Crystals that contain tungsten: density of states near the Fermi level and formation energy

Using the unnamed code with r2SCAN, we computed the density of states near the Fermi level and formation energy of 7 crystals that contain tungsten. The table gives the values.

| crystal | structure | DOS within 0.2 eV of the Fermi level (states/eV per atom) | formation energy (eV/atom) |
|---|---|---|---|
| WSi2 | fluorite | 0.7 | 0.60 |
| Al4W5 | P-3m1 | 0.7 | 0.16 |
| Ti2TaWSi4 | Pmm2 | 0.4 | -0.30 |
| HfVWC3 | P3m1 | 0.4 | -0.50 |
| TiW2CN2 | Amm2 | 0.1 | -0.62 |
| AlWCO | P3m1 | 0.4 | -0.78 |
| TiW2CN2 | Cm | 0.1 | -0.85 |

WSi2 came out with the highest formation energy, 0.60 eV/atom, while TiW2CN2 (Cm) had the lowest formation energy, -0.85 eV/atom. In most cases, the crystals with the higher density of states near the Fermi level also showed the higher formation energy. Comparing AlWCO with TiW2CN2 (Amm2) gave an exception. AlWCO had a higher density of states near the Fermi level, 0.4 states/eV per atom against 0.1 states/eV per atom, and still a formation energy that was lower, -0.78 eV/atom against -0.62 eV/atom.